For 12 point defects in crystals that contain cobalt, the maximum shift of a host atom and outward shift of the neighbours were calculated with PET-OMat-S using UPET 0.3.1. The results are tabulated below.

```
crystal   crystal structure                                                                             defect  max. shift of a host atom (Å)  mean outward shift of neighbours (Å)
TaCo2                  R-3m  Co vacancy (site 2 of 2), +1% biaxial strain in the (111) plane, cell of 23 atoms                          0.055                                −0.051
FeCo8Ni3              P-31m                                  Fe-on-Ni antisite (site 1 of 2), cell of 36 atoms                          0.009                                 0.003
LiCoF4               P2_1/c                                          F vacancy (3-fold site), cell of 35 atoms                          0.407                                 0.154
FeCoNi6              P4/mmm                               Ni vacancy (next to 4 Co and 8 Ni), cell of 31 atoms                          0.047                                −0.032
Al5Co                  P2/m                                                Al-on-Co antisite, cell of 36 atoms                          0.133                                 0.067
Co9S8                 Fm-3m                                   Co-on-S antisite (4-fold site), cell of 34 atoms                          0.077                                 0.077
TiNbCo4               F-43m                                                Ti-on-Co antisite, cell of 24 atoms                          0.097                                 0.018
AlCoCu2                R-3m                                                       Al vacancy, cell of 35 atoms                          0.059                                −0.026
CoCuSn2               P-3m1                                                       Co vacancy, cell of 35 atoms                          0.064                                −0.013
CoSi                  P2_13                                                       Si vacancy, cell of 31 atoms                          0.092                                −0.021
TaCo3CuW                R3m                                                 Cu-on-W antisite, cell of 24 atoms                          0.161                                 0.006
Co5Pd                    Cm                                  Pd-on-Co antisite (site 2 of 5), cell of 36 atoms                          0.086                                 0.051
```

The largest maximum shift of a host atom in the table was found for the F vacancy in LiCoF4, at 0.407 Å. The smallest maximum shift of a host atom was that of the Fe-on-Ni antisite in FeCo8Ni3, at 0.009 Å. A larger outward shift of the neighbours tended to go with a larger maximum shift of a host atom in this table. Against this tendency, the maximum shift of a host atom of the Co-on-S antisite in Co9S8 (0.077 Å) was smaller than that of the Cu-on-W antisite in TaCo3CuW (0.161 Å), even though the Co-on-S antisite in Co9S8 had the larger outward shift of the neighbours (0.077 Å against 0.006 Å).